## Minimum direct gap and effective electron mass for crystals of two elements

This section collects minimum direct gap and effective electron mass for 7 crystals of two elements. All values are my own optB88-vdW results from VASP. All structures used here had first been relaxed with PBEsol.

```json
[
  {"crystal": "InF3", "structure": "R-3c", "minimum direct gap (eV)": 4.4, "electron mass (mₑ)": 0.50},
  {"crystal": "Al2O3", "structure": "C2/m", "minimum direct gap (eV)": 5.0, "electron mass (mₑ)": 0.39},
  {"crystal": "Ga2Te5", "structure": "I4/m", "minimum direct gap (eV)": 0.7, "electron mass (mₑ)": 0.16},
  {"crystal": "SiO2", "structure": "P6_222", "minimum direct gap (eV)": 5.7, "electron mass (mₑ)": 0.53},
  {"crystal": "SiO2", "structure": "P3_221", "minimum direct gap (eV)": 6.1, "electron mass (mₑ)": 0.50},
  {"crystal": "In2Te5", "structure": "I4/m", "minimum direct gap (eV)": 0.8, "electron mass (mₑ)": 0.31},
  {"crystal": "B2Te5", "structure": "I4/m", "minimum direct gap (eV)": 0.9, "electron mass (mₑ)": 0.33}
]
```

Where the effective electron mass is larger, the minimum direct gap tends to be larger too. InF3 goes against this. Its effective electron mass is larger than that of Al2O3 (0.50 mₑ against 0.39 mₑ), yet its minimum direct gap is smaller (4.4 eV against 5.0 eV). I find the largest value of minimum direct gap for SiO2 (P3_221), 6.1 eV, and the smallest for Ga2Te5, 0.7 eV.